**Films that contain hafnium: ionisation energy and surface energy**

The ionisation energy and surface energy of 12 films that contain hafnium follow. They were calculated with the unnamed plane-wave code, using r2SCAN.

| crystal | crystal structure | film | ionisation energy (eV) | surface energy (J/m²) |
|---|---|---|---|---|
| ThHfSi2O8(100) | I-4m2 | 6.9 Å | 7.319 | 0.9 |
| KLaHf2O6(100) | I-42m | 5.7 Å | 5.473 | 1.1 |
| HfCu2Se3(110) | C2/m | 3.7 Å | 5.607 | 0.4 |
| HfVO4(010) | Cmmm | 6.6 Å | 5.377 | 0.7 |
| HfTe2(001) | Fd-3m | 14.1 Å | 5.156 | 0.4 |
| SrHfO3(100) | Pnma | 5.8 Å | 5.135 | 1.3 |
| Y2Hf2O7(010) | C2/m | 14.1 Å | 5.821 | 1.4 |
| HfTiO4(001) | P2/c | 10.2 Å | 7.076 | 1.5 |
| HfNiGe(110) | half-Heusler | 8.2 Å | 4.151 | 2.4 |
| ZrHf3O8(100) | Cmmm | 10.3 Å | 7.206 | 1.3 |
| Zr3HfO8(010) | Immm | 6.9 Å | 7.659 | 0.9 |
| Ba2HfSe4(100) | I4/mmm | 10.2 Å | 4.660 | 0.4 |

The ionisation energy ranges from 4.151 eV for HfNiGe(110) to 7.659 eV for Zr3HfO8(010). No consistent relation between the ionisation energy and the surface energy appears in this set.